### Crystals that contain palladium: bulk modulus and formation energy

The table lists the bulk modulus and formation energy of 9 crystals that contain palladium. All values were calculated with r2SCAN in the unnamed code.

| crystal | bulk modulus (GPa) | formation energy (eV/atom) |
|---|---|---|
| Au7Pd (Fm-3m) | 157 | −0.0494 |
| Au3Pd (Cu3Au type) | 161 | −0.0912 |
| CuPd (CsCl type) | 173 | −0.1280 |
| In8CoCuPd2 (I4/mmm) | 87 | −0.2393 |
| CuPd2Sn3 (R-3c) | 109 | −0.3247 |
| VPdPt (Pmmn) | 239 | −0.4526 |
| PdPtSi2 (Pmn2_1) | 177 | −0.6135 |
| Pd2Si (antifluorite) | 175 | −0.6250 |
| ScPdSb (half-Heusler) | 109 | −1.1546 |

Of all entries, VPdPt has the highest bulk modulus: 239 GPa. At the other end is In8CoCuPd2, with 87 GPa. In this table the formation energy and the bulk modulus show no clear relation.